### Band gaps across crystals that contain barium

We calculate the band gaps of 12 crystals that contain barium with optB86b-vdW, running VASP 6.6.1, and collect the results in this table. The calculations start from structures already relaxed with PBE. The mean atomic mass column needs only the formula of each crystal, not a calculation.

```
crystal      structure  mean atomic mass (u)  band gap (eV)
BaZrSe3       P6_3/mmc                    93            0.0
BaFeCoAs2        I-4m2                    80            0.0
Ba3Zn2As4         C2/m                    94            0.0
Ba2TiSnO6       P4/mmm                    54            1.7
BaSrTi2O6         I4mm                    42            1.8
BaTi2PbO6         I4mm                    54            2.1
Ba2NaTa3O10     P4/mmm                    63            2.1
Ba2SeI2           Ibam                   121            2.5
Ba2I2O            Ibam                   109            3.0
BaSrZr2O6        Fm-3m                    50            3.2
BaHfSnPbO6         I-4                    74            3.3
BaSrHf2O6        Fm-3m                    68            3.7
```

Averaged over the 8 crystals that contain oxygen, the band gap comes to 2.6 eV. The other crystals give a mean of 0.6 eV. Knowing the mean atomic mass of a crystal here tells little about its band gap.